The table lists band gap and mean nearest-neighbour distance for 10 films that contain fluorine. All values were calculated with PBE in Quantum ESPRESSO.

| crystal | crystal structure | film | band gap (eV) | mean nearest-neighbour distance (Å) |
|---|---|---|---|---|
| Cs4RbF5(010) | C2/m | 6.4 Å | 3.9 | 2.88 |
| CsKF2(110) | P4/mmm | 8.8 Å | 4.4 | 2.78 |
| RbF(001) | rock salt | 5.7 Å | 4.7 | 2.77 |
| SrF2(111) | fluorite | 10.1 Å | 6.3 | 2.51 |
| Cd3Cl2F4(111) | – | 10 Å, Cl at the surface | 2.8 | 2.44 |
| Sr2ZnCdP2F2(100) | – | 8 Å, Cd at the surface | 0.5 | 2.43 |
| BaCa2F6(010) | Immm | 8.7 Å | 5.1 | 2.42 |
| Ca2PbF6(10-10) | P-3m1 | 10.4 Å | 4.7 | 2.30 |
| VNiF(11-20) | R3m | 3.9 Å | 0.0 | 2.13 |
| RbKGeF6(11-20) | P3m1 | 8.8 Å | 5.3 | 2.03 |

In this table, the band gap does not clearly track the mean nearest-neighbour distance. At 2.88 Å, the mean nearest-neighbour distance of Cs4RbF5(010) is the largest here. The mean nearest-neighbour distance of RbKGeF6(11-20), 2.03 Å, is the smallest.